For 18 films that contain silicon, the table gives the electron affinity, band gap, surface energy and mean nearest-neighbour distance. These are calculated values, obtained with PBEsol in the unnamed plane-wave code.

```
crystal          crystal structure    film  electron affinity (eV)  band gap (eV)  surface energy (J/m²)  mean nearest-neighbour distance (Å)
ZrSiO4(001)                 I4_1/a   7.8 Å                    3.30           4.13                   1.09                               1.7340
Sr3SiO(100)                   Pnma   7.1 Å                    1.81           0.16                   0.59                               2.5714
HfSiO4(010)                   Cmmm  13.0 Å                    5.72           1.53                   1.27                               1.8458
Sc2Si2O7(110)                 C2/m  10.1 Å                    2.99           4.24                   0.95                               1.7093
CdCu2SiTe4(100)              I-42m  12.2 Å                    4.62           0.58                   0.62                               2.5286
Ag2SiTe3(010)               Cmc2_1   7.6 Å                    4.16           0.84                   0.19                               2.5559
Mg2SiSnN4(100)                 I-4   4.7 Å                    3.56           0.88                   1.59                               1.8976
SiO2(110)                   rutile   5.9 Å                    3.98           4.16                   1.05                               1.6998
CdSiP2(110)                  I-42d  14.0 Å                    4.43           1.10                   0.81                               2.3024
SiGeSnN4(010)               P2_1/m   7.8 Å                    5.45           0.29                   1.91                               1.7778
ThSiO4(110)               I4_1/amd  12.6 Å                    2.78           4.30                   1.16                               1.7584
ZnSiO3(11-20)                  R-3   4.8 Å                    4.14           2.82                   1.23                               1.7650
HfSiC2(11-20)                  R3m   6.6 Å                    3.03           0.83                   1.71                               1.9144
SiGeO4(110)                 C222_1  10.0 Å                    4.32           3.76                   1.03                               1.6606
Ag2HgSiTe4(100)              I-42m  15.7 Å                    4.71           0.68                   0.39                               2.6040
LaTaSi2O8(100)               I-4m2   3.4 Å                    4.86           1.87                   0.88                               1.7252
SiGe2Pb(100)                Pmn2_1   8.4 Å                    4.52           0.17                   0.78                               2.4836
CuSiAsS(11-20)                 R3m   9.4 Å                    4.90           0.21                   0.63                               2.2121
```

Of all the crystals in the table, ThSiO4(110) has the largest band gap, 4.30 eV, and Sr3SiO(100) the smallest, 0.16 eV. If we compare two crystals, the one with the larger band gap will in most cases have the smaller mean nearest-neighbour distance. One exception: CdSiP2(110) has a larger band gap than SiGeSnN4(010) (1.10 eV against 0.29 eV), while its mean nearest-neighbour distance is larger (2.3024 Å against 1.7778 Å). Likewise, Ag2SiTe3(010) has a larger band gap than CuSiAsS(11-20) (0.84 eV and 0.21 eV), while its mean nearest-neighbour distance is larger: 2.5559 Å for Ag2SiTe3(010) and 2.2121 Å for CuSiAsS(11-20). With band gaps of 0.84 eV and 0.83 eV, Ag2SiTe3(010) and HfSiC2(11-20) are almost alike in this respect, yet the mean nearest-neighbour distance is 2.5559 Å for the one and 1.9144 Å for the other. If we take the 9 crystals that contain oxygen, their band gap averages 3.00 eV. For the rest of the table the average is 0.62 eV.